Below are 8 crystals that contain tin, each with its shear modulus and elastic constant C11 as calculated with SevenNet-l3i5+D3(BJ) in SevenNet.

```
crystal,shear modulus (GPa),C11 (GPa)
Cs2SnI3Cl3 (R3m),5,20
HfSn4Se10 (P-3m1),17,88
SnPbBr6 (P312),3,17
Pt2SnS6 (P-31m),21,127
Zn2GeSnO6 (R3),83,329
SiSnS4 (P-4m2),12,109
Sn3N4 (Fd-3m),78,240
Mg2GeSnO6 (R3),95,316
```

Of all entries, Zn2GeSnO6 reaches the highest elastic constant C11 (329 GPa), while SnPbBr6 shows the lowest (17 GPa). Crystals with a higher elastic constant C11 mostly have a higher shear modulus as well. Zn2GeSnO6 departs from this tendency: its elastic constant C11 is higher than that of Mg2GeSnO6 (329 GPa against 316 GPa), yet its shear modulus is lower (83 GPa against 95 GPa).